**Table of Young's modulus and Poisson's ratio for crystals that contain silicon**

Here are 11 crystals that contain silicon with their Young's modulus and Poisson's ratio, calculated with PET-MAD-S 1.6 using UPET. Only the mean atomic mass is not a result of the calculations, since it follows from the formula.

```
crystal,structure,mean atomic mass (u),Young's modulus (GPa),Poisson's ratio
WMoSiGe3,Amm2,87.63,335.97,0.175
Si5C7,C2,18.71,455.32,0.178
SiC3N4,Pm,15.02,500.85,0.185
Si4GePb,Imm2,65.36,99.74,0.260
TaSi,I4_1md,104.52,248.42,0.251
Zn2Cu2SiSn3P8,C2,55.62,88.02,0.300
SiO2,P4_2/mnm,20.03,529.58,0.195
Si3Ge,P3m1,39.22,132.15,0.238
SiSnC,P3m1,52.94,162.44,0.249
Si5GeP8,Cc,32.92,91.12,0.259
Ti2Pt2SiGe,R3m,97.77,181.40,0.320
```

The highest Young's modulus belongs to SiO2 (529.58 GPa), while Zn2Cu2SiSn3P8 has the lowest (88.02 GPa). Broadly speaking, a crystal with a higher Young's modulus has a lower Poisson's ratio, but the pattern is not strict. SiO2 and WMoSiGe3 go the other way. The Young's modulus is 529.58 GPa for SiO2 and 335.97 GPa for WMoSiGe3, so higher for SiO2, but the Poisson's ratio of SiO2 is higher, 0.195 against 0.175. The same goes for Ti2Pt2SiGe compared with Si5GeP8. Its Young's modulus is higher, 181.40 GPa versus 91.12 GPa, but its Poisson's ratio, at 0.320, is higher than the 0.259 of Si5GeP8. On average, the Young's modulus is 168.08 GPa for the 5 crystals that contain germanium and 330.77 GPa for the others.